### Point defects in crystals that contain copper: density of states near the Fermi level, distance to the site's neighbours and change in volume per atom

The 10 point defects in crystals that contain copper in this table are compared by density of states near the Fermi level, distance to the site's neighbours and change in volume per atom. The calculations used PBEsol and were run in the unnamed code.

| crystal | crystal structure | defect | DOS within 0.4 eV of the Fermi level (states/eV per atom) | mean distance to neighbours (Å) | change in volume (%) |
|---|---|---|---|---|---|
| CaCuO2 | P4/mmm | Ag-doped, cell of 32 atoms | 0.333 | 2.5976 | 0.3 |
| Ni4CuAuSn2 | R-3m | Cd-doped, cell of 32 atoms | 0.569 | 2.7808 | -0.2 |
| ZnCuS2 | P3m1 | 25% P, +2% biaxial strain in the (0001) plane | 0.664 | 2.3289 | 0.3 |
| MgAl2Cu | Cmcm | Cd-doped, cell of 48 atoms | 0.271 | 2.9855 | 0.2 |
| CuPd | CsCl type | Ni-doped, cell of 32 atoms | 1.137 | 2.4970 | -0.9 |
| CoCu3 | Cmcm | 16.7% Au | 0.724 | 2.6130 | 7.2 |
| AlCu | C2/m | 6.67% Sn | 0.211 | 2.7718 | 2.1 |
| Al2Cu | I4/mcm | 25% Li | 0.293 | 2.9124 | -0.9 |
| Al2Cu3Pt5 | C2/m | Au-doped, cell of 30 atoms | 0.484 | 2.7166 | 0.6 |
| Al3Cu | C2/m | 3.33% Ga | 0.349 | 2.7873 | -0.1 |

As a rule, a larger distance to the site's neighbours goes with a lower density of states near the Fermi level, though not in every case. Cd-doped Ni4CuAuSn2 and Ag-doped CaCuO2 run against this tendency. Although the distance to the site's neighbours of Cd-doped Ni4CuAuSn2 is larger, 2.7808 Å as against 2.5976 Å, its density of states near the Fermi level (0.569 states/eV per atom) is higher than that of Ag-doped CaCuO2 (0.333 states/eV per atom). A further case is given by Al2Cu with 25% Li, whose distance to the site's neighbours is 2.9124 Å and thus larger than that of AlCu with 6.67% Sn (2.7718 Å). Its density of states near the Fermi level, however, is higher: 0.293 states/eV per atom for Al2Cu with 25% Li against 0.211 states/eV per atom for AlCu with 6.67% Sn. Ag-doped CaCuO2 and CoCu3 with 16.7% Au have nearly the same distance to the site's neighbours (2.5976 Å and 2.6130 Å) but clearly different densities of states near the Fermi level (0.333 states/eV per atom and 0.724 states/eV per atom). Cd-doped MgAl2Cu has the largest distance to the site's neighbours in the table (2.9855 Å). The smallest distance to the site's neighbours is found for ZnCuS2 with 25% P (2.3289 Å).